The table below lists lattice parameter a, formation energy and phonon-limited electron mobility at 300 K for 11 crystals with the half-Heusler structure, calculated with r2SCAN in VASP 6.6.1. The mobility also draws on other calculations: HSE06 bands from VASP, and GGA electron–phonon couplings from Quantum ESPRESSO.

\begin{tabular}{lrrr}
\hline
crystal & a (Å) & formation energy (eV/atom) & electron mobility at 300 K (cm²/(V s)) \\
\hline
ScAuSi & 6.16 & -0.7457 & 178.9 \\
NaSrP & 7.03 & -0.9708 & 238.9 \\
NbRuBi & 6.28 & -0.1485 & 331.3 \\
LiZnN & 4.87 & -0.4333 & 837.6 \\
ScPdSb & 6.35 & -1.1512 & 95.6 \\
NbRuAs & 5.94 & -0.6063 & 544.2 \\
ZrPtGe & 6.17 & -1.1345 & 65.3 \\
ZrInAu & 6.47 & -0.6235 & 494.2 \\
HfIrSb & 6.29 & -1.0733 & 428.6 \\
ScRhTe & 6.28 & -1.2055 & 132.6 \\
NbRuSb & 6.16 & -0.5346 & 419.0 \\
\hline
\end{tabular}

The highest formation energy in the table belongs to NbRuBi at -0.1485 eV/atom, the lowest to ScRhTe at -1.2055 eV/atom. The table shows a tendency for phonon-limited electron mobility at 300 K to be higher where formation energy is higher.

NbRuBi and NbRuAs do not fit this pattern. Formation energy is higher for NbRuBi (-0.1485 eV/atom against -0.6063 eV/atom), while its phonon-limited electron mobility at 300 K is lower (331.3 cm²/(V s) against 544.2 cm²/(V s)). The 3 entries that contain ruthenium have an average formation energy of -0.4298 eV/atom, compared with -0.9172 eV/atom for all other entries.